## Change in volume per atom and substitution energy for a set of magnesium-doped crystals that contain phosphorus

The table below lists the change in volume per atom and substitution energy of 9 magnesium-doped crystals that contain phosphorus, all of which were calculated with PET-MAD-S 1.6 in UPET.

\begin{tabular}{lrrrr}
\hline
crystal & crystal structure & defect & change in volume (\%) & substitution energy (eV) \\
\hline
CaCuP & P6\_3/mmc & Mg-doped, cell of 24 atoms & 2.708 & 0.6 \\
Al2AsP & R3m & Mg-doped, cell of 28 atoms & 1.171 & 0.7 \\
MoP & WC type & Mg-doped, cell of 36 atoms & 0.969 & 1.1 \\
Al4AsP3 & Amm2 & Mg-doped, −1.2\% biaxial strain in the (001) plane, cell of 32 atoms & 0.872 & 0.7 \\
LiNi2P2 & I4/mmm & Mg-doped, cell of 25 atoms & 0.575 & 0.3 \\
Ga4In2Sb3P3 & Pmm2 & Mg-doped, cell of 24 atoms & 0.449 & 0.2 \\
Nb2Cd3P4 & P-43m & Mg-doped, cell of 36 atoms & -0.196 & -0.9 \\
AlInAsP & Pm & Mg-doped, cell of 24 atoms & -0.610 & -0.1 \\
In3Sb2P & P3m1 & Mg-doped, cell of 24 atoms & -0.797 & -0.1 \\
\hline
\end{tabular}

Among these crystals, Mg-doped CaCuP has the largest change in volume per atom, at 2.708 %, while Mg-doped In3Sb2P has the smallest, at −0.797 %. As the change in volume per atom becomes larger, the substitution energy generally becomes higher as well, though a few crystals may depart from this pattern.

The comparison between Mg-doped CaCuP and Mg-doped MoP runs the other way. Although the change in volume per atom of Mg-doped CaCuP is larger, at 2.708 % against 0.969 %, its substitution energy is lower, at 0.6 eV against 1.1 eV. The mean change in volume per atom of the 3 crystals that contain indium is −0.319 %. The crystals that remain have a mean change in volume per atom of 1.016 %. Defect energies are reported for neutral defects, with atoms exchanged against the pure elements.